# Formation energy, elastic constant C11 and shear modulus for a set of crystals that contain aluminium

For 10 crystals that contain aluminium, we calculated the formation energy, elastic constant C11 and shear modulus with PET-OMat-S as implemented in UPET 0.3.1.

```
crystal             formation energy (eV/atom)  C11 (GPa)  shear modulus (GPa)
Ta3AlNi8 (R3m)                          -0.284      336.1                84.81
Al2In3BN6 (P31m)                        -0.353      252.4                79.10
Mn6AlCuC2 (P4/mmm)                      -0.117      285.3                75.91
MnAl3 (Cu3Au type)                      -0.183      174.2                60.52
Ti2Al9W (P4/mmm)                        -0.228      143.8                50.48
Al4SbAs3 (P-43m)                        -0.372       94.6                35.80
AlCu2Ir (R3m)                           -0.243      282.0                35.21
AlGaIn4Sb6 (P3m1)                       -0.107       64.9                18.48
LiAlSe2 (R3m)                           -0.979       70.1                16.09
Y2AlAg5 (R-3m)                          -0.282       93.3                 7.35
```

In this table, the elastic constant C11 and the formation energy show no clear relation. AlGaIn4Sb6 shows the highest formation energy, -0.107 eV/atom. At the other end, LiAlSe2 has the lowest formation energy, -0.979 eV/atom.